The table lists the maximum zone-centre phonon frequency without LO shift, minimum optical phonon frequency and mean nearest-neighbour distance of 8 crystals of three elements, calculated with PET-OMat-S in UPET 0.3.1. The column of mean atomic mass is derived from the formula alone.

```
crystal   structure  max. phonon at Γ, no LO shift (cm⁻¹)  mean atomic mass (u)  min. optical phonon at Γ (cm⁻¹)  mean nearest-neighbour distance (Å)
In4BSb5         R3m                                 501.2                107.89                               24                                2.697
Zn4PbS5      I4/mmm                                 303.4                 62.90                             -147                                2.479
InMo4Se8      F-43m                                 312.5                 86.95                               84                                2.515
Fe2PdPt        P3m1                                 245.3                103.30                              -69                                2.601
Ga4As3P        Amm2                                 323.0                 66.83                               57                                2.441
Mn2FeSn     Heusler                                 254.0                 71.11                              182                                2.664
Fe2Co3Pt      P-3m1                                 259.7                 80.59                              123                                2.453
K2NiO2       I4/mmm                                 767.8                 33.78                               89                                2.112
```

A larger mean nearest-neighbour distance mostly goes with a higher mean atomic mass. Compared with InMo4Se8, Mn2FeSn has a larger mean nearest-neighbour distance, 2.664 Å against 2.515 Å, and nevertheless a lower mean atomic mass, 71.11 u against 86.95 u. At the extremes of mean nearest-neighbour distance lie In4BSb5, with 2.697 Å, and K2NiO2, with 2.112 Å. Negative entries in the phonon table denote imaginary frequencies, which indicate that the structure is not stable in this form.